## Change in volume per atom, distance to the site's neighbours and maximum gap near the Fermi level for a set of mercury-doped crystals

The table below lists the change in volume per atom, distance to the site's neighbours and maximum gap near the Fermi level of 7 mercury-doped crystals, all of which were calculated with rev-vdW-DF2 in VASP.

```json
[
  {"crystal": "Sc2Ge2Te5", "crystal structure": "P-3m1", "defect": "Hg-doped, cell of 36 atoms", "change in volume (%)": 0.8, "mean distance to neighbours (Å)": 3.34, "max. gap near the Fermi level (eV)": 0.291},
  {"crystal": "Sb2Te3", "crystal structure": "R-3m", "defect": "Hg-doped, cell of 35 atoms", "change in volume (%)": -0.6, "mean distance to neighbours (Å)": 3.16, "max. gap near the Fermi level (eV)": 0.353},
  {"crystal": "ScGe2SbTe5", "crystal structure": "P3m1", "defect": "Hg-doped, cell of 36 atoms", "change in volume (%)": -0.4, "mean distance to neighbours (Å)": 3.13, "max. gap near the Fermi level (eV)": 0.425},
  {"crystal": "Ge2Sb2Te5", "crystal structure": "P-3m1", "defect": "Hg-doped, cell of 36 atoms", "change in volume (%)": -1.3, "mean distance to neighbours (Å)": 3.11, "max. gap near the Fermi level (eV)": 0.306},
  {"crystal": "Sb2Se3", "crystal structure": "Pnma", "defect": "Hg-doped, cell of 40 atoms", "change in volume (%)": 0.0, "mean distance to neighbours (Å)": 2.73, "max. gap near the Fermi level (eV)": 0.662},
  {"crystal": "AgNO2", "crystal structure": "Imm2", "defect": "Hg-doped, cell of 32 atoms", "change in volume (%)": 1.4, "mean distance to neighbours (Å)": 2.51, "max. gap near the Fermi level (eV)": 0.784},
  {"crystal": "AlB3N4", "crystal structure": "Pm", "defect": "Hg-doped, cell of 32 atoms", "change in volume (%)": 5.3, "mean distance to neighbours (Å)": 2.19, "max. gap near the Fermi level (eV)": 1.591}
]
```

The maximum gap near the Fermi level ranges from 0.291 eV for Hg-doped Sc2Ge2Te5 up to 1.591 eV for Hg-doped AlB3N4. On the whole, crystals with a larger distance to the site's neighbours tend to have a smaller maximum gap near the Fermi level, although the trend is not without exceptions.

The comparison between Hg-doped Sb2Te3 and Hg-doped Ge2Sb2Te5 runs the other way. Although the distance to the site's neighbours of Hg-doped Sb2Te3 is larger, at 3.16 Å against 3.11 Å, its maximum gap near the Fermi level is larger, at 0.353 eV against 0.306 eV. The mean maximum gap near the Fermi level of the 4 crystals that contain tellurium is 0.344 eV. The crystals that remain have a mean maximum gap near the Fermi level of 1.012 eV.